The table lists volume per atom, effective hole mass and density for 11 crystals that contain indium, calculated with r2SCAN in GPAW 26.7.0.

| crystal | structure | volume per atom (Å³) | hole mass (mₑ) | density (g/cm³) |
|---|---|---|---|---|
| Ga3InAs4 | P3m1 | 24.222 | 0.1 | 5.345 |
| AlGa2In2SbAs4 | Cm | 26.124 | 0.1 | 5.196 |
| Al2GaIn5Te8 | C2 | 31.929 | 0.3 | 5.586 |
| InAgTeS | I2_12_12_1 | 28.872 | 0.2 | 5.497 |
| In3TlS4 | I-42m | 25.688 | 0.5 | 5.471 |
| AlInBAs3 | Cm | 21.047 | 0.2 | 4.962 |
| In3SbP2 | Imm2 | 28.434 | 0.1 | 5.141 |
| Al2InSb2As | Cm | 28.713 | 0.2 | 4.696 |
| AlInO3 | R3c | 10.228 | 2.7 | 6.163 |
| Ga2In2Te3Se | Fmm2 | 29.836 | 0.3 | 5.780 |
| Al2GaInSb4 | Cm | 30.494 | 0.1 | 4.939 |

The effective hole mass does not follow the volume per atom in any clear way. Volume per atom ranges from 10.228 Å³ for AlInO3 to 31.929 Å³ for Al2GaIn5Te8. Mean volume per atom: 30.212 Å³ for the 3 crystals that contain tellurium, 24.369 Å³ for the rest.